**Films that contain oxygen: ionisation energy, band gap and surface energy**

Each row of the table is one of 15 films that contain oxygen, and the columns give its ionisation energy, band gap and surface energy. The numbers were calculated in VASP with PBEsol.

```
crystal,crystal structure,film,ionisation energy (eV),band gap (eV),surface energy (J/m²)
Y2Si2O7(110),C2/m,16.1 Å,6.4,4.3,1.05
SrAs2O6(11-20),P-31m,4.9 Å,6.6,3.2,0.75
Ba2ZrO4(100),I4/mmm,4.2 Å,3.9,2.8,0.72
TiGeO4(100),I-4m2,5.6 Å,6.8,2.3,0.77
Mg2ZnO3(001),Immm,4.5 Å,3.9,0.4,2.35
HfO2(001),rutile,6.4 Å,6.5,4.2,1.71
ZrTiO4(100),I-4m2,7.8 Å,6.8,3.0,0.69
ZrHfO4(010),Pc,5.0 Å,7.3,3.4,1.71
CaLaAlO4(100),I4mm,9.3 Å,4.4,2.7,1.36
AlInCu2O4(10-10),P-3m1,5.3 Å,5.1,0.7,0.67
TiSiO4(100),Cmmm,9.4 Å,7.5,0.7,0.94
LiGaO2(001),P4_12_12,4.8 Å,6.1,2.6,1.44
VTlO3(010),Pbcm,16.4 Å,6.9,2.6,0.22
TiO2(001),Pnma,13.5 Å,6.6,2.6,0.78
MgSnO2(010),P2_1/m,5.3 Å,4.5,1.5,0.87
```

The highest surface energy here is that of Mg2ZnO3(001), 2.35 J/m², and the lowest is that of VTlO3(010), 0.22 J/m². Knowing the ionisation energy of a crystal in this table tells you little about its surface energy. A nearly equal ionisation energy does not mean a similar surface energy. SrAs2O6(11-20) has 6.6 eV and 0.75 J/m², HfO2(001) has 6.5 eV and 1.71 J/m².